# Crystals that contain phosphorus: density and elastic constant C11

This table records the density and elastic constant C11 calculated for 6 crystals that contain phosphorus. UPET was used with PET-OMAD-S throughout.

```
crystal            density (g/cm³)  C11 (GPa)
Ga4SbAsP2 (I-42m)              4.9     102.14
TaP (rock salt)               11.1     401.12
CaRh2P2 (I4/mmm)               6.7     225.39
AlIn2Bi2P (I-4m2)              6.2      73.77
Ga2In2Sb3P (P3m1)              5.5      81.21
GaPO4 (I-4)                    3.0      56.41
```

Where the elastic constant C11 was higher, the density was usually higher too. Ga4SbAsP2 and AlIn2Bi2P went against this. With an elastic constant C11 of 102.14 GPa, Ga4SbAsP2 exceeded AlIn2Bi2P, at 73.77 GPa, yet the density of Ga4SbAsP2 was 4.9 g/cm³ and thus lower than the 6.2 g/cm³ of AlIn2Bi2P. The calculated density was highest for TaP (11.1 g/cm³) and lowest for GaPO4 (3.0 g/cm³).